### Crystals that contain tungsten: density, bulk modulus and mean nearest-neighbour distance

The values in the following table are the density, bulk modulus and mean nearest-neighbour distance of 10 crystals that contain tungsten. I obtained them from PET-MAD-S 1.6 calculations carried out in UPET.

| crystal | structure | density (g/cm³) | bulk modulus (GPa) | mean nearest-neighbour distance (Å) |
|---|---|---|---|---|
| Al5W | P6_322 | 5.9 | 127.1 | 2.739 |
| K2AgWCl6 | Fm-3m | 3.7 | 32.0 | 2.678 |
| TiWGe2 | P4mm | 10.1 | 149.6 | 2.665 |
| W2MoSi5Ge | P1 | 9.2 | 192.6 | 2.556 |
| ZrHf2WC4 | C2/m | 11.8 | 245.6 | 2.251 |
| Nb2WCN2 | C2 | 10.5 | 270.1 | 2.210 |
| W3Mo2N5 | P-6m2 | 13.4 | 315.5 | 2.163 |
| TiWC | R3m | 10.8 | 230.3 | 2.103 |
| WSiC2 | P3m1 | 8.6 | 238.1 | 1.918 |
| WSiGe2O8 | Immm | 7.1 | 247.3 | 1.846 |

Where one crystal has a higher bulk modulus than another, its density is usually higher too. The tendency does not hold for WSiGe2O8 and TiWGe2: with 247.3 GPa the bulk modulus of WSiGe2O8 is higher than the 149.6 GPa of TiWGe2, while the density of WSiGe2O8, 7.1 g/cm³, is lower than that of TiWGe2, 10.1 g/cm³. Nb2WCN2 and ZrHf2WC4 depart from the tendency as well. Although Nb2WCN2 has the higher bulk modulus of the two (270.1 GPa versus 245.6 GPa), its density (10.5 g/cm³) is lower than that of ZrHf2WC4 (11.8 g/cm³). The highest density in the table belongs to W3Mo2N5 (13.4 g/cm³), the lowest to K2AgWCl6 (3.7 g/cm³). Whether all of these crystals can actually be made is not something such calculations reveal, and some exist only on paper.